## Films that contain tantalum: calculated ionisation energy and band gap

Using LDA as implemented in VASP, we computed the ionisation energy and band gap of 12 films that contain tantalum. The table below summarizes these values. The crystal structures used here had been relaxed beforehand with a different method, PBEsol.

```
crystal         crystal structure                     film  ionisation energy (eV)  band gap (eV)
Li2TaNbO6(010)               Amm2                   13.1 Å                    8.00           3.33
TaAlO4(100)                  C2/m                   17.4 Å                    7.94           3.64
YTaO4(010)                   P2/c                   16.3 Å                    7.92           4.00
MgTa2O6(001)             P4_2/mnm                   13.8 Å                    7.75           2.54
LaTaO4(010)                  C2/c                   17.1 Å                    7.19           3.68
LiTaO3(11-20)                 R3c                   10.3 Å                    7.08           3.44
TaInO4(001)                  P2/c                    7.8 Å                    6.93           2.58
NaTaO3(11-20)                 R3c                   11.0 Å                    6.85           2.95
TaVO5(010)                 P2_1/m                    9.3 Å                    6.67           1.04
TaAlSeO3(001)                   –  10 Å, Se at the surface                    6.23           1.11
Ta2O5(010)                   Cmmm                    6.5 Å                    5.94           1.83
TaAlTeO3(001)                   –  10 Å, Te at the surface                    4.76           0.18
```

The ionisation energy ranges from 4.76 eV for TaAlTeO3(001) up to 8.00 eV for Li2TaNbO6(010). Crystals with a higher ionisation energy tend to have a larger band gap as well. An exception is Li2TaNbO6(010): its ionisation energy is higher than that of LaTaO4(010) (8.00 eV against 7.19 eV), yet its band gap is smaller (3.33 eV against 3.68 eV). The 3 crystals that contain aluminium have a mean ionisation energy of 6.31 eV, while the others average 7.15 eV.